### A table of shear modulus, bulk modulus and elastic constant C44 for crystals of space group P6/mmm

Here we look at 15 crystals of space group P6/mmm. For each one, SevenNet-0 calculations in SevenNet gave the shear modulus, bulk modulus and elastic constant C44 shown in the table.

\begin{tabular}{lrrr}
\hline
crystal & shear modulus (GPa) & bulk modulus (GPa) & C44 (GPa) \\
\hline
SrGdCu10 & 32.9 & 96.4 & 35 \\
LiGa2 & 9.5 & 41.0 & 7 \\
CaLi5 & 9.4 & 18.7 & 10 \\
CdFe & 21.2 & 48.1 & 17 \\
MoB2 & 41.8 & 313.3 & 11 \\
SrPt6B2 & 31.6 & 152.4 & 14 \\
ScTi6Sn6 & 24.3 & 85.4 & 36 \\
SrScCu10 & 34.7 & 102.7 & 32 \\
NbFe6Sn6 & 14.2 & 111.6 & 0 \\
TiB2 & 138.3 & 256.9 & 151 \\
LaLuRh6B4 & 65.5 & 199.3 & 72 \\
InBi2 & 3.5 & 41.1 & 3 \\
ThCo2H2 & 22.8 & 130.8 & 18 \\
YbPd5 & 42.1 & 123.0 & 37 \\
BaGa5 & 3.6 & 39.2 & 1 \\
\hline
\end{tabular}

In most cases a crystal with a higher elastic constant C44 than another also has a higher shear modulus. MoB2 and ScTi6Sn6 break the rule: ScTi6Sn6 has a higher elastic constant C44 (36 GPa against 11 GPa) and still a lower shear modulus (24.3 GPa against 41.8 GPa).

Mean shear modulus: 69.3 GPa for the 4 crystals that contain boron, 19.8 GPa for all others. Start with the extremes: the shear modulus is highest for TiB2, at 138.3 GPa, and lowest for InBi2, at 3.5 GPa.